## Computed static permittivity, refractive index and volume per atom across crystals of space group Amm2

The table lists the static permittivity, refractive index and volume per atom of 7 crystals of space group Amm2, calculated with PBEsol in the unnamed plane-wave code. The mean atomic mass comes from the chemical formula, not from the calculations.

```
crystal,mean atomic mass (u),static relative permittivity,long-wavelength refractive index,volume per atom (Å³)
Cs2PtI3Cl,125.29,5.7,1.827,44.58
Al4AsP3,34.47,10.8,2.930,21.03
NbSn2BiO6,63.53,41.7,2.462,16.37
ZrGePb2O6,67.42,56.6,2.443,13.48
Sr2HfTiO6,49.76,74.7,2.212,12.99
Zr3HfO8,48.35,55.8,2.342,11.05
ZrTiAl4O10,25.44,18.5,1.982,10.64
```

Of all entries, Al4AsP3 reaches the highest refractive index (2.930) and Cs2PtI3Cl the lowest (1.827). No clear link between the volume per atom and the refractive index appears in these data.